For 10 crystals of space group Fm-3m that contain oxygen I computed the lattice parameter a and band gap with PBE in VASP 6.6.1, and the results are collected in the table below.

```
crystal,a (Å),band gap (eV)
Sc2AlFeO6,7.314,0.0
Y2AlFeO6,7.447,0.0
La2AlFeO6,7.631,0.0
LiOsSn2O6,7.893,0.0
MnHg2ReO6,7.919,0.0
Sr2MgTeO6,8.014,2.2
HfTiSn2O6,8.074,1.8
Sr2ZrHfO6,8.313,3.5
Ba2NaOsO6,8.365,0.0
Ca2ZrPbO6,8.368,2.7
```

As a rough rule in this table, the band gap is larger for crystals whose lattice parameter a is larger, although not every pair follows it. This does not hold for Ba2NaOsO6 and Sr2MgTeO6: the lattice parameter a of Ba2NaOsO6 is larger (8.365 Å compared with 8.014 Å), but its band gap is smaller, 0.0 eV against 2.2 eV. Despite a very similar lattice parameter a, 8.365 Å and 8.368 Å, the band gap of Ba2NaOsO6 (0.0 eV) is clearly different from that of Ca2ZrPbO6 (2.7 eV). The mean lattice parameter a is 7.464 Å over the 3 crystals that contain iron and 8.135 Å over the others. Ca2ZrPbO6 has the largest lattice parameter a in the table at 8.368 Å, while Sc2AlFeO6 has the smallest at 7.314 Å. Band gaps calculated with PBE are usually smaller than the measured ones.